Volume per atom and density for a set of crystals of three elements

Listed here are 12 crystals of three elements together with their volume per atom and density. The calculations used PET-OMat-S as implemented in UPET. Unlike the other columns, the mean atomic mass needs no calculation beyond the formula.

```
crystal    structure  volume per atom (Å³)  density (g/cm³)  mean atomic mass (u)
TiWN2          P-3m1                 9.986           10.798                  64.9
ZrHfCu2         Pmma                17.256            9.546                  99.2
IrMoO4          Cmmm                11.429            8.528                  58.7
NbRuN2           P-6                11.211            8.220                  55.5
Cr3Fe3Ge2       Amm2                12.280            7.924                  58.6
PdPtS2        I4_122                19.171            7.918                  91.4
Pb7Te6Se        C2/m                34.672            7.851                 163.9
Ca2Sn3Pb3      P-4m2                28.832            7.616                 132.2
NbAlCo          Amm2                14.181            6.980                  59.6
Al4CoNi3      P4/mmm                11.946            5.959                  42.9
LiNb2O4       spinel                11.553            5.272                  36.7
Mg2Cd5S7         R3m                25.269            3.920                  59.6
```

As a rule, the entries with a larger volume per atom are also those with a higher mean atomic mass. Compare Cr3Fe3Ge2 with TiWN2. Cr3Fe3Ge2 has the larger volume per atom, 12.280 Å³ against 9.986 Å³, and still its mean atomic mass of 58.6 u is lower than the 64.9 u of TiWN2. The largest volume per atom in the table belongs to Pb7Te6Se, at 34.672 Å³, and the smallest to TiWN2, at 9.986 Å³.